Listed below are 7 crystals of space group P4mm that contain iridium with their lattice parameter a, formation energy and density. All values were calculated with LDA in SIESTA. It should be borne in mind that LDA usually gives slightly smaller volumes than measured, and therefore slightly high densities.

| crystal | a (Å) | formation energy (eV/atom) | density (g/cm³) |
|---|---|---|---|
| Au3PtIr2 | 2.77 | 0.081 | 20.9 |
| AgAu3PtIr | 2.78 | 0.117 | 19.0 |
| CdCoIrSi | 2.81 | -0.345 | 12.3 |
| Al3PtRhIr | 2.88 | -1.018 | 11.8 |
| Al3NiIrRu | 2.95 | -0.838 | 9.6 |
| Al3NiCuIr | 2.92 | -0.671 | 8.9 |
| CoIrSb2O6 | 3.82 | -1.090 | 8.6 |

The density is highest for Au3PtIr2 (20.9 g/cm³) and lowest for CoIrSb2O6 (8.6 g/cm³). The lattice parameter a and the density broadly run in opposite directions: the crystals with a larger lattice parameter a mostly have a lower density. This does not hold for Al3NiIrRu and Al3NiCuIr. The lattice parameter a of Al3NiIrRu is larger (2.95 Å against 2.92 Å), but its density is higher, at 9.6 g/cm³ against 8.9 g/cm³. Although their lattice parameters a are nearly the same, 2.77 Å for Au3PtIr2 and 2.81 Å for CdCoIrSi, the two differ clearly in density: 20.9 g/cm³ for Au3PtIr2, 12.3 g/cm³ for CdCoIrSi.